# Crystals that contain zinc, computed mean nearest-neighbour distance, formation energy and band gap

This table holds calculated mean nearest-neighbour distance, formation energy and band gap for 10 crystals that contain zinc. The calculations used r2SCAN as implemented in VASP. Mean atomic mass: from the formula, not computed.

```
crystal             mean nearest-neighbour distance (Å)  formation energy (eV/atom)  mean atomic mass (u)  band gap (eV)
ZnCu3SiSn3P8 (C2)                                 2.312                     -0.1123                 55.50           0.00
ZnCu2GeTe4 (I-42m)                                2.580                     -0.2351                 96.94           0.00
Zn4Hg2TeSe5 (P3m1)                                2.516                     -0.5623                 98.76           0.00
ZnPbS2 (R3m)                                      2.459                     -0.7077                 84.17           1.21
Zn3CdTeSe2S (Cm)                                  2.455                     -0.7426                 78.27           1.33
Zn3CdO4 (Cm)                                      1.998                     -1.5074                 46.57           0.75
ZnGaIn3CdO8 (R3m)                                 2.066                     -1.7724                 51.43           1.77
MgZnGa4O8 (F-43m)                                 1.978                     -2.2281                 35.47           3.54
SrZnO2 (Pnma)                                     2.116                     -2.3532                 46.25           2.75
Ca2ZnMoO6 (I4/m)                                  2.025                     -2.5897                 33.75           2.49
```

MgZnGa4O8 sits at the bottom in mean nearest-neighbour distance with 1.978 Å. ZnCu2GeTe4 sits at the top with 2.580 Å. In most cases, the mean nearest-neighbour distance is larger where the mean atomic mass is higher. Zn4Hg2TeSe5 runs against this: its mean atomic mass is higher than that of ZnCu2GeTe4 (98.76 u against 96.94 u), yet its mean nearest-neighbour distance is smaller (2.516 Å against 2.580 Å).